### The electron affinity and ionisation energy of films that contain oxygen from calculation

The table lists the electron affinity and ionisation energy of 7 films that contain oxygen, calculated with PBE+U in GPAW 26.7.0. The calculations rest on structures relaxed earlier with PBEsol.

| crystal | crystal structure | film | electron affinity (eV) | ionisation energy (eV) |
|---|---|---|---|---|
| NbVO4(110) | I4_1md | 4.7 Å | 4.698 | 6.346 |
| MnWO4(001) | P2/c | 7.5 Å | 4.303 | 6.050 |
| InCu3O2(0001) | R-3m | 6.5 Å | 3.483 | 4.904 |
| ScIn2Cu3O6(010) | C2/m | 14.8 Å | 3.609 | 4.380 |
| YVO4(100) | I4_1/amd | 3.6 Å | 3.424 | 6.906 |
| LiGaCo2O4(010) | C2/m | 4.2 Å | 3.707 | 3.759 |
| VO2(001) | rutile | 5.6 Å | 4.950 | 6.103 |

YVO4(100) has the highest ionisation energy in the table, at 6.906 eV, and LiGaCo2O4(010) the lowest, at 3.759 eV. Knowing the electron affinity of a crystal in this set says little about its ionisation energy. Although the electron affinity is almost equal for the two crystals (3.483 eV for InCu3O2(0001), 3.424 eV for YVO4(100)), they differ clearly in ionisation energy (4.904 eV against 6.906 eV). Crystals that contain vanadium, 3 in number, average 6.452 eV in ionisation energy, while the remainder average 4.773 eV.